## Maximum shift of a host atom, defect formation energy and outward shift of the neighbours in point defects in crystals that contain arsenic

For 13 point defects in crystals that contain arsenic, maximum shift of a host atom, defect formation energy and outward shift of the neighbours were calculated with PBEsol, using VASP 6.6.1. The table gives the results.

| crystal | crystal structure | defect | max. shift of a host atom (Å) | defect formation energy (eV) | mean outward shift of neighbours (Å) |
|---|---|---|---|---|---|
| Ga2AsP | R3m | Ga-on-P antisite (site 1 of 2), cell of 32 atoms | 0.08 | 2.1 | 0.07 |
| KHgAs | P6_3/mmc | As vacancy, cell of 23 atoms | 0.07 | 1.4 | -0.07 |
| AlInSbAs | R3m | Al-on-In antisite, cell of 28 atoms | 0.14 | -0.2 | -0.13 |
| AlAs | Imm2 | As-on-Al antisite, −1.6% biaxial strain in the (110) plane, cell of 32 atoms | 0.18 | 3.1 | 0.13 |
| In2SbAs | R3m | As-on-Sb antisite, cell of 28 atoms | 0.14 | -0.3 | -0.13 |
| Si3As4 | P-43m | As vacancy, cell of 27 atoms | 1.22 | 2.1 | -0.50 |
| RbMg4ScAs4 | P2/m | Sc-on-Mg antisite (7-fold site), cell of 30 atoms | 0.17 | -0.5 | 0.01 |
| GaInAs2 | R3m | In vacancy, cell of 27 atoms | 0.52 | 2.8 | -0.43 |
| In6SbAsP4 | Pm | Sb-on-In antisite (site 1 of 6), cell of 24 atoms | 0.12 | 1.8 | 0.09 |
| Ga2AsN | R3m | Ga-on-As antisite, cell of 28 atoms | 0.18 | 0.8 | -0.03 |
| In3Sb2As | P3m1 | In vacancy (next to 3 As and 1 Sb), cell of 23 atoms | 0.64 | 2.8 | -0.31 |
| Al2AsP | P-4m2 | P vacancy, cell of 31 atoms | 0.24 | 4.2 | -0.21 |
| LiCoAs | P4/nmm | As-on-Li antisite, cell of 24 atoms | 0.13 | 1.7 | 0.04 |

1.22 Å for the As vacancy in Si3As4 is the largest maximum shift of a host atom listed. The smallest is 0.07 Å, for the As vacancy in KHgAs. Sorting by maximum shift of a host atom brings out an inverse trend. A larger maximum shift of a host atom generally means a smaller outward shift of the neighbours. Against the trend, the As-on-Al antisite in AlAs has a larger maximum shift of a host atom than the As vacancy in KHgAs, 0.18 Å against 0.07 Å, and an outward shift of the neighbours that is larger, 0.13 Å against -0.07 Å.

Neutral defects only. Exchanged atoms come from or go to the pure elements.